## Density of states near the Fermi level and Fermi velocity of elemental crystals

Here you will find 7 elemental crystals, each with its density of states near the Fermi level and Fermi velocity as calculated in Elk at the AM05+SOC level. The crystal structures were relaxed with PBEsol before these calculations.

| crystal | DOS within 0.2 eV of the Fermi level (states/eV per atom) | mean Fermi velocity (×10⁵ m/s) |
|---|---|---|
| Gd (hcp) | 3.5 | 1.078 |
| Sc (hcp) | 1.9 | 2.356 |
| Zr (hcp) | 1.1 | 2.861 |
| Sn (Pm-3m) | 0.5 | 13.408 |
| Sb (Pm-3m) | 0.5 | 15.336 |
| Ge (Pm-3m) | 0.5 | 14.140 |
| Si (Pm-3m) | 0.4 | 13.254 |

Looking at the Fermi velocity, Gd is at the low end of the table with 1.078 ×10⁵ m/s and Sb at the high end with 15.336 ×10⁵ m/s. A higher density of states near the Fermi level tends to come with a lower Fermi velocity in this table. Sb and Si go against this: Sb has a density of states near the Fermi level of 0.5 states/eV per atom and Si one of 0.4 states/eV per atom, but the Fermi velocity is 15.336 ×10⁵ m/s for Sb and 13.254 ×10⁵ m/s for Si, so that of Sb is higher.